Below are 8 single layers with their maximum atomic spin moment and band gap, as calculated using GPAW 26.7.0 with WC. Relaxation of the crystal structures had been carried out with PBE beforehand.

\begin{tabular}{lrr}
\hline
crystal & max. spin moment of an atom (μB) & band gap (eV) \\
\hline
Cr2Si2Te5S & 2.862 & 0.599 \\
VSeS & 0.658 & 0.000 \\
FeTe & 1.903 & 0.000 \\
VSnSe2S2 & 0.867 & 0.000 \\
MnPtSeS3 & 2.938 & 0.534 \\
Cr2Si2TeS5 & 2.765 & 0.943 \\
Hf2VSe6 & 1.208 & 0.000 \\
MnPtS4 & 2.923 & 0.619 \\
\hline
\end{tabular}

Crystals with a larger maximum atomic spin moment mostly have a larger band gap as well, though not in every case. Against the tendency, MnPtSeS3 shows a larger maximum atomic spin moment than Cr2Si2TeS5 (2.938 μB vs. 2.765 μB), while its band gap is smaller (0.534 eV vs. 0.943 eV). The 3 crystals that contain vanadium have a mean band gap of 0.000 eV. The others average 0.539 eV.